Table of minimum direct gap, electron affinity and ionisation energy for films that contain oxygen

The table below lists the minimum direct gap, electron affinity and ionisation energy of 13 films that contain oxygen, all calculated with HSE06 in VASP 6.6.1. We did not relax the structures with the same method. They had been relaxed with r2SCAN before these calculations.

\begin{tabular}{lrrrrr}
\hline
crystal & crystal structure & film & minimum direct gap (eV) & electron affinity (eV) & ionisation energy (eV) \\
\hline
PbO2(100) & rutile & 12.5 Å & 1.180 & 7.625 & 8.5 \\
Zn2AgBO4(100) & I-42m & 4.7 Å & 2.557 & 4.620 & 7.2 \\
ZnO(110) & rock salt & 9.0 Å & 1.550 & 4.600 & 6.1 \\
V2CdO6(010) & C2/m & 5.4 Å & 4.232 & 4.497 & 8.7 \\
Ag2O(111) & Pn-3m & 5.4 Å & 1.594 & 4.367 & 6.0 \\
ZnCdO2(010) & Cm & 5.1 Å & 2.412 & 4.273 & 6.7 \\
NbVO5(010) & Cm & 3.7 Å & 3.777 & 4.215 & 7.9 \\
ScInO3(11-20) & R3m & 5.1 Å & 3.543 & 3.543 & 6.9 \\
HfTiO4(010) & P2\_12\_12 & 5.1 Å & 4.537 & 3.213 & 7.7 \\
MgO(11-20) & wurtzite & 5.0 Å & 4.196 & 2.198 & 6.4 \\
Sc2O3(100) & C2/m & 5.6 Å & 5.532 & 1.794 & 7.3 \\
CaWO4(101) & I4\_1/a & 9.5 Å & 5.798 & 1.330 & 7.1 \\
ScTaO4(010) & P-1 & 10.2 Å & 3.400 & 1.174 & 4.6 \\
\hline
\end{tabular}

There is a tendency in the table: a larger electron affinity mostly comes with a smaller minimum direct gap. The tendency does not hold for V2CdO6(010) and ScTaO4(010). The electron affinity of V2CdO6(010) is larger, 4.497 eV compared with 1.174 eV, but its minimum direct gap, 4.232 eV, is larger than that of ScTaO4(010), 3.400 eV. In the minimum direct gap column the two ends are CaWO4(101) and PbO2(100): CaWO4(101) has the largest minimum direct gap with 5.798 eV, and PbO2(100) the smallest minimum direct gap with 1.180 eV. Averaged over the 3 crystals that contain zinc, the minimum direct gap is 2.173 eV. For the remaining crystals the average is 3.779 eV.